Computed substitution energy, change in volume per atom and distance to the site's neighbours for silicon-doped crystals that contain selenium

This entry gives the calculated substitution energy, change in volume per atom and distance to the site's neighbours for 6 silicon-doped crystals that contain selenium, obtained with MACE-MPA-0 in MACE.

| crystal | crystal structure | defect | substitution energy (eV) | change in volume (%) | mean distance to neighbours (Å) |
|---|---|---|---|---|---|
| GaInCu2Se4 | I-4 | Si-doped, cell of 32 atoms | 1.3 | −0.5 | 2.37 |
| GaIn2Te2Se | P3m1 | Si-doped, cell of 24 atoms | 1.0 | −0.2 | 2.82 |
| MgSe | wurtzite | Si-doped, cell of 72 atoms | 4.6 | 0.5 | 2.58 |
| Cu3SbSe4 | I-42m | Si-doped, cell of 32 atoms | −0.8 | −2.7 | 2.35 |
| Cu2ZnSnSe4 | I-42m | Si-doped, cell of 32 atoms | 0.1 | −2.2 | 2.36 |
| MgAlInSe4 | I-4 | Si-doped, cell of 56 atoms | 1.4 | −0.6 | 2.32 |

The substitution energy and the change in volume per atom mostly rise together: a higher substitution energy usually comes with a larger change in volume per atom. Against the trend, the change in volume per atom of Si-doped MgAlInSe4 is smaller than that of Si-doped GaIn2Te2Se, −0.6 % against −0.2 %, although its substitution energy is higher, 1.4 eV against 1.0 eV. The substitution energy ranges from −0.8 eV for Si-doped Cu3SbSe4 to 4.6 eV for Si-doped MgSe. The mean substitution energy is 0.2 eV for the 3 crystals that contain copper and 2.3 eV for all other entries. These energies describe neutral defects. The pure elements serve as the source and sink for exchanged atoms.